Computed Fermi velocity and mean nearest-neighbour distance of crystals of two elements

This table lists the Fermi velocity and mean nearest-neighbour distance of 10 crystals of two elements. All values were calculated with r2SCAN in GPAW.

| crystal | mean Fermi velocity (×10⁵ m/s) | mean nearest-neighbour distance (Å) |
|---|---|---|
| Hf2Ni (antifluorite) | 2.63 | 2.679 |
| VPt (Pmma) | 3.25 | 2.673 |
| VMn3 (Cu3Au type) | 3.67 | 2.516 |
| MoB2 (P6/mmm) | 6.62 | 1.965 |
| LiTl (Fd-3m) | 7.69 | 3.042 |
| MgPb (NiAs type) | 8.39 | 3.043 |
| NaCd (CsCl type) | 10.31 | 3.212 |
| LiZn (Fd-3m) | 10.65 | 2.645 |
| Cd2Au (antifluorite) | 11.49 | 2.816 |
| LiAl2 (fluorite) | 11.77 | 2.581 |

Sort the crystals by the Fermi velocity, and the mean nearest-neighbour distance shows no clear pattern.